**A survey of ionisation energy, minimum direct gap and electron affinity in films with (11-20) faces that contain arsenic**

The following table gathers calculated values of the ionisation energy, minimum direct gap and electron affinity for 8 films with (11-20) faces that contain arsenic. All of them come from PBE+D3(BJ) calculations carried out in SIESTA 5.4.2. The crystal structures had been relaxed beforehand with PBEsol.

```
crystal              crystal structure                    film  ionisation energy (eV)  minimum direct gap (eV)  electron affinity (eV)
Al4Ga2Sb3As3(11-20)                  –  9 Å, As at the surface                    4.83                    0.940                   3.980
In2AsP(11-20)                      R3m                   6.3 Å                    4.97                    0.836                   4.453
Al5Sb4As(11-20)                    R3m                   4.3 Å                    5.04                    1.686                   3.502
Al2GaIn2As5(11-20)                 R3m                   6.2 Å                    5.05                    0.559                   4.662
Al2Ga3Sb2As3(11-20)                R3m                   4.1 Å                    5.07                    1.703                   3.487
Cd2AsBr(11-20)                    P3m1                   6.7 Å                    5.20                    1.266                   3.949
Ga2AsP(11-20)                     P3m1                   7.8 Å                    5.28                    1.859                   3.659
GaAlAs2(11-20)                    P3m1                   4.0 Å                    5.51                    1.989                   3.552
```

- In this set, no crystal exceeds GaAlAs2(11-20) in ionisation energy (5.51 eV), and none falls below Al4Ga2Sb3As3(11-20) (4.83 eV).
- As a rule, crystals with a higher ionisation energy also tend to have a larger minimum direct gap, though the tendency is not strict.
- The tendency breaks down for Al2GaIn2As5(11-20) and Al4Ga2Sb3As3(11-20): Al2GaIn2As5(11-20) has the higher ionisation energy of the two (5.05 eV against 4.83 eV), yet its minimum direct gap (0.559 eV) is smaller than that of Al4Ga2Sb3As3(11-20) (0.940 eV).
- With an ionisation energy of 5.05 eV for Al2GaIn2As5(11-20) and 5.07 eV for Al2Ga3Sb2As3(11-20), the two crystals are close in this respect, but their minimum direct gap values of 0.559 eV and 1.703 eV are clearly apart.
- If we separate out the 3 crystals that contain antimony, their mean ionisation energy comes to 4.98 eV, while the rest average 5.20 eV.